**Calculated bulk modulus and mean nearest-neighbour distance for crystals of two elements**

Below you'll find bulk modulus and mean nearest-neighbour distance for 6 crystals of two elements. These are calculated values (PBE, run in Quantum ESPRESSO).

| crystal | structure | bulk modulus (GPa) | mean nearest-neighbour distance (Å) |
|---|---|---|---|
| Rb2Te | antifluorite | 11 | 3.724 |
| AlPb3 | Cu3Au type | 41 | 3.453 |
| AuPt | WC type | 192 | 2.818 |
| CdS | zinc blende | 53 | 2.570 |
| MoSi2 | P6_222 | 206 | 2.568 |
| GaAs | wurtzite | 61 | 2.488 |

Broadly, the crystals with a higher bulk modulus are the ones with a smaller mean nearest-neighbour distance, though there are exceptions. AuPt doesn't fit that tendency. Its bulk modulus is higher than that of CdS (192 GPa against 53 GPa), yet its mean nearest-neighbour distance is larger (2.818 Å against 2.570 Å). The largest mean nearest-neighbour distance here belongs to Rb2Te, at 3.724 Å. The smallest mean nearest-neighbour distance belongs to GaAs, at 2.488 Å.